Below you will find 13 crystals of space group P-6m2. Their formation energy and density were computed with rev-vdW-DF2 in VASP 6.6.1. We list the mean atomic mass for reference. It is obtained from the formula alone.

```
crystal    formation energy (eV/atom)  density (g/cm³)  mean atomic mass (u)
W3MoTe8                       −0.1029             9.08                 139.0
In2BiBr                       −0.2428             5.74                 129.6
TaFeTe4                       −0.1766             8.23                 124.5
SnTeSe                        −0.0892             6.39                 108.4
Ga2BiCl                       −0.2588             5.43                  96.0
TiReSe2S2                     −0.6973             6.37                  76.0
Ga2SbCl                       −0.2608             4.31                  74.2
NbMoSe2S2                     −0.9535             5.74                  68.5
GaInS2                        −0.6468             4.30                  62.2
Fe7Ru                          0.0175             9.72                  61.5
BaInH2N                        0.1408             4.04                  53.6
CaInH2N                        0.0635             2.81                  34.2
Na4NCl                        −0.3397             2.00                  23.6
```

Knowing the density of one of these crystals tells you little about its formation energy. The highest formation energy in the table belongs to BaInH2N (0.1408 eV/atom). The lowest formation energy belongs to NbMoSe2S2 (−0.9535 eV/atom).

The mean formation energy is −0.7659 eV/atom for the 3 crystals that contain sulfur and −0.1249 eV/atom for all others. SnTeSe and TiReSe2S2 have nearly the same density (6.39 g/cm³ and 6.37 g/cm³), but their formation energy differs clearly: −0.0892 eV/atom against −0.6973 eV/atom.